The table covers 11 films with (010) faces. Each row gives ionisation energy and electron affinity as calculated with r2SCAN, using GPAW. Before these calculations, PBEsol serves to relax the crystal structures.

| crystal | crystal structure | film | ionisation energy (eV) | electron affinity (eV) |
|---|---|---|---|---|
| KInI2(010) | – | 12 Å, K at the surface | 3.408 | 1.833 |
| YSc2N3(010) | Immm | 6.9 Å | 3.438 | 2.878 |
| CaAgSb(010) | Pnma | 4.6 Å | 4.006 | 3.272 |
| Si3Ge(010) | Imm2 | 19.2 Å, H-capped | 4.509 | 3.790 |
| Ru2Te3S(010) | – | 13 Å, S at the surface | 4.939 | 4.764 |
| TaNbAsP(010) | Imm2 | 3.4 Å | 5.006 | 4.931 |
| CuAsS(010) | Pnma | 5.6 Å | 5.072 | 4.005 |
| OsSe2(010) | Pnnm | 14.9 Å | 5.075 | 5.039 |
| Ga3AsP2(010) | Cm | 17.5 Å | 5.415 | 4.142 |
| AlGa2As2P(010) | Imm2 | 11.9 Å | 5.462 | 4.203 |
| Al2GaP3(010) | Imm2 | 11.6 Å | 5.828 | 4.280 |

The electron affinity is largest for OsSe2(010), at 5.039 eV, and smallest for KInI2(010), at 1.833 eV. The electron affinity and the ionisation energy mostly go together. A larger electron affinity usually comes with a higher ionisation energy. Compare Ru2Te3S(010) with Ga3AsP2(010). The electron affinity is 4.764 eV for Ru2Te3S(010) and 4.142 eV for Ga3AsP2(010). The ionisation energy is 4.939 eV and 5.415 eV. So Ru2Te3S(010) has the larger electron affinity and yet the lower ionisation energy.